A table of Poisson's ratio and elastic constant C44 for crystals that contain antimony

Calculated values of Poisson's ratio and elastic constant C44 for 10 crystals that contain antimony are collected in the table. All calculations used MACE-MPA-0 and were run in MACE 0.3.16.

```
crystal           Poisson's ratio  C44 (GPa)
HgSiSbN (P3m1)              0.415       3.69
Hg3Sb2P4 (P-43m)            0.408       8.04
Na3SbO4 (P-43n)             0.329       9.89
TlSb2 (P6/mmm)              0.408      11.89
In6Sb5N (P31m)              0.321      19.00
AlGaBiSb (R3m)              0.308      19.22
In2SbAs (P-4m2)             0.322      26.96
Al8SbP7 (R3m)               0.306      35.67
Ga4Sb3P (P-43m)             0.277      39.15
Al5SbP4 (I-4)               0.293      56.57
```

No crystal in the table exceeds Al5SbP4 in elastic constant C44, at 56.57 GPa, and none falls below HgSiSbN, at 3.69 GPa. Crystals with a higher elastic constant C44 tend to have a lower Poisson's ratio.

One departure from this trend concerns TlSb2 and Na3SbO4. Although the elastic constant C44 of TlSb2 is higher (11.89 GPa versus 9.89 GPa), its Poisson's ratio is higher (0.408 versus 0.329). Splitting the table into the 3 crystals that contain aluminium and the rest gives a mean elastic constant C44 of 37.15 GPa for the first group and 16.95 GPa for the second.